### The elastic constant C12, lattice parameter c and minimum optical phonon frequency of crystals of space group P4_2/mmc

The following table gives the calculated elastic constant C12, lattice parameter c and minimum optical phonon frequency of 11 crystals of space group P4_2/mmc. The calculations were carried out with PBEsol in VASP.

```
crystal,C12 (GPa),c (Å),min. optical phonon at Γ (cm⁻¹)
CuSe,28.7,6.229,111
CuS,37.0,5.930,124
NiS,42.3,5.695,148
PdS,56.4,6.089,111
PtS,66.1,6.068,107
AgO,86.9,5.477,119
CuO,88.0,5.101,176
NiO,104.1,4.960,216
PdO,109.0,5.341,158
TaW3,159.6,5.080,102
ReW3,195.4,5.029,87
```

In general, a larger lattice parameter c is accompanied by a lower elastic constant C12, although the relation is not strict. Comparison of PdS with CuS shows a departure from this pattern. The lattice parameter c of PdS is larger (6.089 Å compared with 5.930 Å), whereas its elastic constant C12 is higher (56.4 GPa compared with 37.0 GPa). A similar exception is presented by PtS relative to NiS. The lattice parameter c of PtS is larger (6.068 Å against 5.695 Å), while its elastic constant C12 is higher, with 66.1 GPa compared with 42.3 GPa. In the series CuO 88.0 GPa, CuS 37.0 GPa, CuSe 28.7 GPa, in which a single element is replaced by the next one down its group, the elastic constant C12 falls at each step.